## A survey of crystals that contain niobium: computed volume per atom and density

The table below collects the volume per atom and density of 13 crystals that contain niobium, all of which were calculated at the r2SCAN level with VASP.

| crystal | structure | volume per atom (Å³) | density (g/cm³) |
|---|---|---|---|
| NbW2Mo3C6 | P3m1 | 10.59 | 10.72 |
| ZrTiNb4N6 | C2 | 10.79 | 7.63 |
| Hf2Ta3NbC6 | Pm | 11.55 | 12.76 |
| NbCo2Ni | P4/mmm | 11.87 | 9.42 |
| Nb4N3 | I4/mmm | 11.89 | 8.26 |
| Sr2NbWO6 | P4/m | 12.91 | 7.05 |
| Ta2NbC3 | P-6m2 | 13.13 | 10.35 |
| Hf2NbPb3O9 | P4/mmm | 13.79 | 9.76 |
| Nb2MoSi6 | C222 | 14.13 | 5.88 |
| HfNbAlC | P6_3mc | 15.40 | 8.37 |
| NbMoSi2Ge2 | Pm | 15.52 | 6.96 |
| TiNbAl6 | P4/mmm | 15.56 | 4.04 |
| NbTe4 | P4/mcc | 30.22 | 6.63 |

The volume per atom spans the range from 10.59 Å³ for NbW2Mo3C6 to 30.22 Å³ for NbTe4. On the whole, the density and the volume per atom move in opposite directions: where the density is higher, the volume per atom is usually smaller.

One pair that goes against it is Ta2NbC3 and ZrTiNb4N6. Although Ta2NbC3 has the higher density, 10.35 g/cm³ compared with 7.63 g/cm³, its volume per atom of 13.13 Å³ is larger than the 10.79 Å³ of ZrTiNb4N6. Since density is the mean atomic mass divided by the volume per atom, the greater density of Ta2NbC3 relative to ZrTiNb4N6 despite its larger volume per atom is accounted for by its heavier atoms, with an average mass of 82 u against 50 u.